Listed below are the minimum direct gap, Poisson's ratio, Debye temperature and shear modulus of 16 crystals that contain indium, as calculated in the unnamed plane-wave code with PBEsol.

| crystal | structure | minimum direct gap (eV) | Poisson's ratio | elastic Debye temperature (K) | shear modulus (GPa) |
|---|---|---|---|---|---|
| Sc2AlIn2N5 | C2/m | 1.60 | 0.24 | 665.04 | 125.42 |
| InSe | Pnnm | 1.01 | 0.25 | 195.61 | 19.13 |
| AlGa2InSb4 | Pmm2 | 0.15 | 0.27 | 241.56 | 27.25 |
| Al5InP6 | C222 | 1.53 | 0.28 | 465.88 | 42.97 |
| Ga3InN4 | Cm | 0.98 | 0.28 | 529.74 | 86.99 |
| GaIn3P4 | Amm2 | 0.54 | 0.28 | 318.48 | 35.66 |
| AlInP2 | I-42d | 1.57 | 0.28 | 377.63 | 38.67 |
| In3AsP2 | Imm2 | 0.22 | 0.29 | 273.38 | 30.34 |
| YAlIn2O6 | R3 | 2.73 | 0.31 | 499.41 | 72.60 |
| GaInO3 | R3c | 1.77 | 0.31 | 491.49 | 75.58 |
| AlIn3N4 | P-43m | 0.53 | 0.31 | 441.54 | 64.61 |
| ScAl2InN4 | P-42m | 2.61 | 0.32 | 562.70 | 68.77 |
| LiIn2CuTe4 | I-4 | 0.64 | 0.32 | 175.57 | 14.88 |
| ZnIn2SnO6 | R3 | 1.25 | 0.34 | 416.89 | 57.44 |
| ScIn3N4 | Pm | 0.72 | 0.34 | 384.26 | 49.38 |
| InCuO2 | P6_3/mmc | 0.70 | 0.37 | 337.94 | 37.01 |

On the whole, the Debye temperature is higher where the minimum direct gap is larger. InSe departs from this tendency: its minimum direct gap is larger than that of AlIn3N4 (1.01 eV against 0.53 eV), yet its Debye temperature is lower (195.61 K against 441.54 K).

Sc2AlIn2N5 and AlInP2 have nearly the same minimum direct gap (1.60 eV and 1.57 eV), yet their Debye temperature differs clearly (665.04 K against 377.63 K). The minimum direct gap ranges from 0.15 eV for AlGa2InSb4 to 2.73 eV for YAlIn2O6.